## Computed band gaps for crystals that contain sulfur

Calculations with HSEsol, carried out in the unnamed plane-wave code, provided the band gaps of the 13 crystals that contain sulfur given in the table. Prior to these calculations, all structures had been relaxed with PBE+D3(BJ). Mean atomic masses were obtained from the chemical formulas rather than from the calculations.

```
crystal     structure  mean atomic mass (u)  band gap (eV)
WTeS              R3m                   114          0.886
WTeS           P6_3mc                   114          0.890
Sb2Te2S           R3m                   106          0.671
Sn2Se3S          P3m1                    84          1.088
NbTeS           P-6m2                    84          0.000
WS2               R3m                    83          1.393
Ga2Ag2Se3S       P3m1                    78          0.000
PtSnS4           C2/m                    74          1.272
Mo2TeS3          P3m1                    69          0.664
Zr2TeS3          P3m1                    68          0.000
CeSO             P3m1                    63          0.878
ZrS2        CdI2 type                    52          1.349
CrMoS4          P-6m2                    46          0.631
```

For Mo2TeS3 and Zr2TeS3, nearly identical mean atomic masses (69 u vs 68 u) are accompanied by distinctly different band gaps (0.664 eV vs 0.000 eV). The band gap does not follow the mean atomic mass in any clear way for these crystals.